Calculations with MACE-MPA-0 in MACE provided the mean nearest-neighbour distance, density and minimum optical phonon frequency of 12 crystals of space group I4mm, which are summarized in the table below. Unlike the other columns, the mean atomic mass is taken from the formula and not from the calculations.

| crystal | mean nearest-neighbour distance (Å) | density (g/cm³) | min. optical phonon at Γ (cm⁻¹) | mean atomic mass (u) |
|---|---|---|---|---|
| SmYCuO4 | 2.14 | 6.661 | 105.77 | 52.40 |
| TiTa3VC5 | 2.16 | 10.975 | 91.14 | 70.17 |
| YZnPt | 2.87 | 9.778 | 82.16 | 116.46 |
| HfGaNi2As | 2.45 | 9.948 | 77.98 | 88.10 |
| Ni4SiGe3 | 2.39 | 7.793 | 64.04 | 60.09 |
| HfTa2Nb2N5 | 2.21 | 11.852 | 60.98 | 79.62 |
| SrPBr | 2.68 | 3.500 | 49.49 | 66.17 |
| ZrNbPb2O6 | 2.11 | 7.801 | 26.72 | 69.45 |
| BaZrCuO4 | 2.12 | 6.030 | -81.71 | 50.87 |
| WMoO5 | 1.89 | 4.528 | -108.23 | 51.40 |
| Cu6PbO5 | 2.02 | 7.271 | -109.42 | 55.71 |
| ZrWO5 | 1.90 | 4.193 | -147.40 | 50.72 |

Of all entries, ZrWO5 shows the lowest minimum optical phonon frequency, -147.40 cm⁻¹, and SmYCuO4 the highest, 105.77 cm⁻¹. When the crystals are compared pairwise, the one with the higher minimum optical phonon frequency mostly has the larger mean nearest-neighbour distance too. Not every pair follows the rule. For SmYCuO4 the minimum optical phonon frequency is 105.77 cm⁻¹ and for SrPBr it is 49.49 cm⁻¹, yet the mean nearest-neighbour distance of SmYCuO4 (2.14 Å) is smaller than that of SrPBr (2.68 Å). The mean minimum optical phonon frequency is 70.97 cm⁻¹ for the crystals outside the group of 6 that contain oxygen, and -52.38 cm⁻¹ within that group. Negative entries in the phonon table are how imaginary frequencies are listed. Any such entry means that the structure, as given, is not stable. Whether each of these crystals can be made is not answered by calculations of this type, and some exist only on paper.